Below are the density, formation energy and volume per atom of 13 crystals of space group R-3 that contain oxygen, each calculated with SevenNet-0 using SevenNet.

| crystal | density (g/cm³) | formation energy (eV/atom) | volume per atom (Å³) |
|---|---|---|---|
| InAgGe2O6 | 5.31 | -1.34 | 14.52 |
| NbCu2SbO6 | 6.28 | -1.42 | 11.58 |
| ZnSnO3 | 6.47 | -1.55 | 11.92 |
| SiGe3O8 | 6.06 | -1.64 | 8.54 |
| ScAgGe2O6 | 4.61 | -1.82 | 14.18 |
| AlIn3O6 | 6.41 | -1.89 | 12.11 |
| Na2MgC2O6 | 2.64 | -1.94 | 10.90 |
| Na2NbSbO6 | 4.86 | -2.03 | 12.19 |
| MgTiBi2O6 | 7.60 | -2.09 | 12.80 |
| Ba2CdB6O12 | 3.96 | -2.56 | 12.85 |
| La2GaInO6 | 6.97 | -2.60 | 13.31 |
| Mg2TiSiO6 | 3.73 | -2.82 | 9.83 |
| LaAlO3 | 5.58 | -3.10 | 12.74 |

Across this table, knowing the formation energy says little about the density. I find the highest formation energy for InAgGe2O6 (-1.34 eV/atom) and the lowest for LaAlO3 (-3.10 eV/atom). For the 3 entries that contain germanium, the mean formation energy comes to -1.60 eV/atom. For the others it is -2.20 eV/atom. Ba2CdB6O12 and La2GaInO6 share almost the same formation energy, at -2.56 eV/atom and -2.60 eV/atom, but their density differs, 3.96 g/cm³ for Ba2CdB6O12 and 6.97 g/cm³ for La2GaInO6. These calculations do not show whether every one of these crystals can be made, and some exist only on paper.